**Crystals with the antifluorite structure: lattice parameter a and density**

For 11 crystals with the antifluorite structure, the lattice parameter a and density were calculated with VASP at the PBE level and are given in the table. Unlike the other columns, the mean atomic mass is not calculated but taken from the formula.

| crystal | mean atomic mass (u) | a (Å) | density (g/cm³) |
|---|---|---|---|
| K2Ni | 45.6 | 7.83 | 1.9 |
| Rb2Mn | 75.3 | 9.14 | 2.0 |
| Si2Br | 45.4 | 6.62 | 3.1 |
| Ga2Se | 72.8 | 6.88 | 4.5 |
| Ge2P | 58.7 | 6.25 | 4.8 |
| In2Se | 102.9 | 7.38 | 5.1 |
| Tl2Se | 162.6 | 7.57 | 7.5 |
| Zn2Ir | 107.7 | 5.92 | 10.4 |
| Cu2Os | 105.8 | 5.74 | 11.1 |
| Ta2Si | 130.0 | 6.05 | 11.7 |
| Re2Te | 166.7 | 6.13 | 14.4 |

- The lattice parameter a ranges from 5.74 Å for Cu2Os to 9.14 Å for Rb2Mn.
- For most crystals in the table, a larger lattice parameter a corresponds to a lower density.
- One exception is Tl2Se. Its lattice parameter a is larger than that of Si2Br (7.57 Å against 6.62 Å), but its density, 7.5 g/cm³, is higher than that of Si2Br, 3.1 g/cm³.
- Re2Te and Zn2Ir also deviate from the trend: Re2Te has the larger lattice parameter a (6.13 Å against 5.92 Å), but its density is higher (14.4 g/cm³ against 10.4 g/cm³).
- Although Ge2P and Re2Te are close in lattice parameter a, at 6.25 Å and 6.13 Å, their density values of 4.8 g/cm³ and 14.4 g/cm³ are clearly different.